The table lists the mean nearest-neighbour distance and elastic constant C13 of 9 crystals of three elements, all calculated with PBEsol in VASP 6.6.1.

```
crystal          mean nearest-neighbour distance (Å)  C13 (GPa)
SiSnC2 (P6_3mc)                                 1.95         65
ZnSe3C (R-3c)                                   2.01         35
NaTiAs (P4/nmm)                                 2.74         35
Ga2CO (P3m1)                                    1.97         80
BaGa3Pt (I4mm)                                  2.70         61
LiNbO3 (P4mm)                                   1.93         75
WSeO6 (P4mm)                                    1.73         71
KICl2 (R-3m)                                    2.76          7
ZrSiO4 (I-4m2)                                  1.83        151
```

The elastic constant C13 and the mean nearest-neighbour distance broadly run against each other: crystals whose elastic constant C13 is higher mostly have a smaller mean nearest-neighbour distance. The tendency fails for Ga2CO relative to WSeO6: the elastic constant C13 is higher for Ga2CO (80 GPa, as against 71 GPa), whereas the mean nearest-neighbour distance is larger (1.97 Å, as against 1.73 Å). For the 4 crystals that contain oxygen, the mean elastic constant C13 comes to 94 GPa. The remaining crystals average 41 GPa. The highest elastic constant C13 belongs to ZrSiO4 (151 GPa) and the lowest to KICl2 (7 GPa).